The table below lists the band gaps of 9 crystals with the spinel structure, as calculated with HSE06@PBE in GPAW. Prior to these calculations, the structures had been relaxed using PBEsol. Unlike the other columns, the mean atomic mass is obtained directly from the composition.

| crystal | mean atomic mass (u) | band gap (eV) |
|---|---|---|
| ZnAl2Se4 | 62.18 | 2.46 |
| ZnIn2O4 | 51.29 | 2.86 |
| CaY2Se4 | 76.25 | 3.12 |
| Y2ZnSe4 | 79.87 | 1.06 |
| MgIn2S4 | 54.60 | 2.70 |
| In2HgS4 | 79.78 | 1.49 |
| Ag2WO4 | 66.23 | 3.23 |
| Na2MoO4 | 29.42 | 6.30 |
| Li2WO4 | 37.39 | 6.54 |

The smallest band gap was calculated for Y2ZnSe4, 1.06 eV, whereas Li2WO4 reaches the largest band gap in the set, 6.54 eV. The mean atomic masses roughly run against the band gaps, with the lower mean atomic masses found mostly among the crystals of larger band gap. A counterexample is CaY2Se4, whose band gap (3.12 eV) is larger than that of ZnAl2Se4 (2.46 eV) but whose mean atomic mass (76.25 u) is higher than the value for ZnAl2Se4 (62.18 u). A mean band gap of 4.73 eV is obtained for the 4 crystals that contain oxygen, compared with 2.17 eV for the others.